Formation energy, density and volume per atom in a set of crystals of space group P2_1/m

We calculated the formation energy, density and volume per atom of 9 crystals of space group P2_1/m with PBEsol, using GPAW. The results are summarized in the table. The mean atomic mass is not a result of the calculations. It follows directly from the formula.

| crystal | mean atomic mass (u) | formation energy (eV/atom) | density (g/cm³) | volume per atom (Å³) |
|---|---|---|---|---|
| CuAu2Sn | 144 | -0.0761 | 13.81 | 17.3 |
| Pt4Si3Ge | 117 | -0.6655 | 12.74 | 15.3 |
| Ag2PdSn | 110 | -0.2239 | 10.64 | 17.2 |
| NiPdSn2 | 101 | -0.4092 | 9.45 | 17.7 |
| NiPdGe2 | 78 | -0.4330 | 8.88 | 14.5 |
| AgAsSeS | 73 | -0.0911 | 6.30 | 19.3 |
| NiPdSi2 | 55 | -0.5767 | 6.91 | 13.3 |
| VCo2NiSi2 | 47 | -0.5583 | 6.94 | 11.3 |
| Si5Ge | 36 | 0.0129 | 2.87 | 20.6 |

Of all entries, VCo2NiSi2 shows the smallest volume per atom, 11.3 Å³, while Si5Ge shows the largest, 20.6 Å³. On the whole, the volume per atom and the formation energy rise together: a larger volume per atom mostly goes with a higher formation energy. For Pt4Si3Ge and VCo2NiSi2, the relation is reversed. The volume per atom of Pt4Si3Ge is larger (15.3 Å³ against 11.3 Å³), but its formation energy is lower (-0.6655 eV/atom against -0.5583 eV/atom). Replacing one element by the next in its group raises the volume per atom every time in this series: NiPdSi2 13.3 Å³, NiPdGe2 14.5 Å³, NiPdSn2 17.7 Å³.